### Data brief: volume per atom and shear modulus of crystals of three elements

The volume per atom and shear modulus of 18 crystals of three elements were computed at the PET-MAD-S 1.6 level with UPET 0.3.1. The table below gives the results. The mean atomic mass column followed directly from each formula and was not calculated.

| crystal | mean atomic mass (u) | volume per atom (Å³) | shear modulus (GPa) |
|---|---|---|---|
| HfMo2N3 (C2/m) | 68.74 | 10.68 | 168 |
| W3Si5Ge (Imm2) | 84.95 | 13.61 | 167 |
| TaNbC2 (Imma) | 74.47 | 11.21 | 133 |
| TiWO4 (Pmn2_1) | 49.28 | 10.78 | 115 |
| ZrTaSi2 (Pmc2_1) | 82.09 | 16.16 | 103 |
| W3PN2 (R32) | 101.75 | 11.95 | 82 |
| NbMo3As4 (Pm) | 85.06 | 16.75 | 75 |
| Nb6AuIr (P-4m2) | 118.33 | 17.45 | 49 |
| AgAuPt2 (P2/m) | 173.75 | 16.19 | 46 |
| Al6GaAs7 (R3m) | 54.00 | 22.90 | 40 |
| ZnCN2 (R-3m) | 26.35 | 10.55 | 37 |
| Ge3SnTe4 (C2/m) | 105.88 | 28.10 | 30 |
| LiAlF4 (P-43m) | 18.32 | 11.65 | 23 |
| Sn4Se7S (R3m) | 88.31 | 26.58 | 23 |
| In5Sb3P2 (R3m) | 100.13 | 31.06 | 22 |
| CuPdSn2 (Pmma) | 101.85 | 19.52 | 21 |
| Ge3Sn5Pb2 (Cm) | 122.58 | 32.76 | 20 |
| Mg3Zn5Te8 (Cm) | 88.79 | 30.40 | 17 |

In general, the volume per atom was smaller where the shear modulus was higher. An exception appeared between W3Si5Ge and ZnCN2. The shear modulus was 167 GPa for W3Si5Ge and 37 GPa for ZnCN2, but the volume per atom was 13.61 Å³ and 10.55 Å³, so the volume per atom of W3Si5Ge was larger. The comparison of Nb6AuIr with LiAlF4 also went against the tendency: with the higher shear modulus of the two (49 GPa against 23 GPa), Nb6AuIr still had the larger volume per atom (17.45 Å³ against 11.65 Å³). The 3 crystals that contain tungsten had a mean shear modulus of 121 GPa. The others had a mean of 54 GPa.